For 11 crystals that contain oxygen, the volume per atom, effective electron mass and band gap were calculated with PBE, using the unnamed code. The results are given in the following table.

| crystal | structure | volume per atom (Å³) | electron mass (mₑ) | band gap (eV) |
|---|---|---|---|---|
| ZnCdSn2O6 | R3 | 12.7 | 0.167 | 1.125 |
| TaAlPb2O6 | Fm-3m | 12.4 | 0.275 | 2.744 |
| Na4SiGeS4O2 | Cm | 21.2 | 0.435 | 2.540 |
| Ba2CaTeO6 | Fm-3m | 15.3 | 0.466 | 3.092 |
| CaSO4 | Pmn2_1 | 13.8 | 0.530 | 5.729 |
| NaLi3Nb2Sb2O12 | R3 | 11.1 | 0.696 | 2.586 |
| Zr2GeO6 | C2 | 21.7 | 0.698 | 4.487 |
| CaZr2SnO6 | P4/mmm | 14.3 | 0.717 | 2.611 |
| Cu3AgO2 | R-3m | 14.7 | 1.140 | 0.690 |
| Lu2TaPO8 | Cm | 11.6 | 1.305 | 2.920 |
| WPb3BrClO5 | Cmcm | 19.8 | 1.704 | 2.527 |

The volume per atom ranged from 11.1 Å³ for NaLi3Nb2Sb2O12 to 21.7 Å³ for Zr2GeO6. Within this set of crystals, the effective electron mass and the volume per atom showed no clear connection. The effective electron mass was almost equal for NaLi3Nb2Sb2O12 (0.696 mₑ) and Zr2GeO6 (0.698 mₑ), whereas the volume per atom was 11.1 Å³ for the former and 21.7 Å³ for the latter.